Crystals that contain silicon: density and volume per atom

This memo reports density and volume per atom for 10 crystals that contain silicon. All values come from PBEsol calculations in VASP.

| crystal | structure | density (g/cm³) | volume per atom (Å³) |
|---|---|---|---|
| TaNbSi2C4 | P3m1 | 6.5 | 12.2 |
| Si4GeSn2PbC4 | Cm | 5.5 | 16.9 |
| Si3SnO8 | P-4 | 2.8 | 16.4 |
| W2Si | P-31m | 12.5 | 17.5 |
| W2SiGeO8 | P-4m2 | 3.3 | 25.1 |
| SiC4 | R-3m | 3.4 | 7.5 |
| ZrHfCoNi3Si4 | P2 | 7.7 | 13.3 |
| ZrTi3Si4 | Pmmm | 4.8 | 15.0 |
| Hf2SiGeO8 | P2/c | 7.3 | 11.1 |
| MgAg2SiTe4 | I-42m | 5.3 | 30.4 |

At 30.4 Å³, the volume per atom of MgAg2SiTe4 is the largest in the set. SiC4 has the smallest, 7.5 Å³. These results do not tie the volume per atom to the density in any consistent way. Density is the ratio of mean atomic mass to volume per atom. In units of u and Å³, this ratio times 1.6605 gives the density in g/cm³. Crystals that contain carbon, 3 in all, average 12.2 Å³ in volume per atom, against 18.4 Å³ for the remainder. Whether all of these crystals can be made lies outside what these calculations show, and some of them exist only on paper.